Work function and density of states near the Fermi level of films with (110) faces

For 16 films with (110) faces, the table gives the work function and density of states near the Fermi level as calculated with r2SCAN in the unnamed code. All crystal structures had been relaxed with another method, PBEsol, before these runs.

| crystal | crystal structure | film | work function (eV) | DOS within 0.2 eV of the Fermi level (states/eV per atom) |
|---|---|---|---|---|
| Pd(110) | fcc | 21.9 Å | 4.80 | 2.00 |
| BaSrCa8(110) | P4/m | 18.6 Å | 2.77 | 1.26 |
| Fe2CoNi2(110) | I4/mmm | 7.0 Å | 4.59 | 0.95 |
| W6Mo(110) | C2/m | 4.3 Å | 4.60 | 0.87 |
| La2Co3(110) | Cmce | 8.5 Å | 3.01 | 0.83 |
| Mo5As4(110) | I4/m | 6.8 Å | 4.22 | 0.77 |
| MnFe2Co(110) | P4mm | 3.9 Å | 4.47 | 0.69 |
| VNiPt(110) | Pmmm | 4.3 Å | 4.90 | 0.68 |
| MnFeNiPt(110) | P4mm | 7.6 Å | 4.64 | 0.61 |
| FeCoB(110) | Fmmm | 7.1 Å | 4.26 | 0.59 |
| TiNbGe4(110) | F222 | 4.3 Å | 4.39 | 0.55 |
| In4Ni(110) | Ccce | 10.9 Å | 4.00 | 0.51 |
| NbNiSi(110) | half-Heusler | 6.0 Å | 4.60 | 0.51 |
| AlNiCu(110) | I4mm | 10.3 Å | 4.88 | 0.49 |
| SrAg2(110) | Imma | 4.0 Å | 2.82 | 0.34 |
| AgAu5(110) | C2/m | 5.4 Å | 4.95 | 0.24 |

There is no clear link between work function and density of states near the Fermi level here.